Computed minimum direct gaps for a set of crystals of four elements

The table below lists the minimum direct gaps of 13 crystals of four elements, as calculated with PBEsol in GPAW. The crystal structures used here had previously been relaxed with PBE. No calculation is involved in the mean atomic mass, which is determined by the formula.

| crystal | structure | minimum direct gap (eV) | mean atomic mass (u) |
|---|---|---|---|
| La2YScO6 | P3m1 | 3.59 | 50.8 |
| Lu2ScAlO6 | P-6m2 | 2.83 | 51.8 |
| Sr2TiSnO6 | P4mm | 3.15 | 43.8 |
| K2ZrZnSe4 | F-43m | 1.31 | 68.8 |
| Al2GaAs2P | Imm2 | 1.47 | 50.8 |
| Zn2Al3InO8 | Cm | 2.03 | 32.5 |
| SrLu2SnO6 | R32 | 0.87 | 65.2 |
| LuScTa2O8 | P2 | 3.97 | 59.2 |
| SiGe4SnN8 | C2/m | 1.19 | 39.2 |
| TiSnPb2O6 | R3m | 2.41 | 67.7 |
| Li2SbH2Cl | Pm | 0.57 | 28.9 |
| Ga7InAs3P5 | Cm | 0.75 | 61.4 |
| CaAs2H4O8 | P-1 | 3.84 | 21.5 |

For the crystals listed here, the mean atomic mass and the minimum direct gap appear to be unrelated. The minimum direct gaps range from 0.57 eV for Li2SbH2Cl to 3.97 eV for LuScTa2O8.